Density of states near the Fermi level and Fermi velocity of crystals of the CsCl type that contain magnesium

We calculated the density of states near the Fermi level and Fermi velocity of 7 crystals of the CsCl type that contain magnesium with LDA (VWN), using FLEUR, and collected the results in the table. Before these calculations, the structures had been relaxed with a different method, PBEsol. The mean atomic mass column needs no calculation of the crystal. The formula fixes it.

```
crystal  DOS within 0.2 eV of the Fermi level (states/eV per atom)  mean Fermi velocity (×10⁵ m/s)  mean atomic mass (u)
LaMg                                                         1.019                            3.73                  81.6
ErMg                                                         5.957                            0.60                  95.8
DyMg                                                         8.510                            0.43                  93.4
LuMg                                                         1.165                            3.65                  99.6
MgAu                                                         0.281                           13.47                 110.6
SrMg                                                         0.861                            4.64                  56.0
MgTl                                                         0.389                           12.89                 114.3
```

Start with the extremes: the Fermi velocity is highest for MgAu, at 13.47 ×10⁵ m/s, and lowest for DyMg, at 0.43 ×10⁵ m/s. The order by Fermi velocity is the exact reverse of the order by density of states near the Fermi level.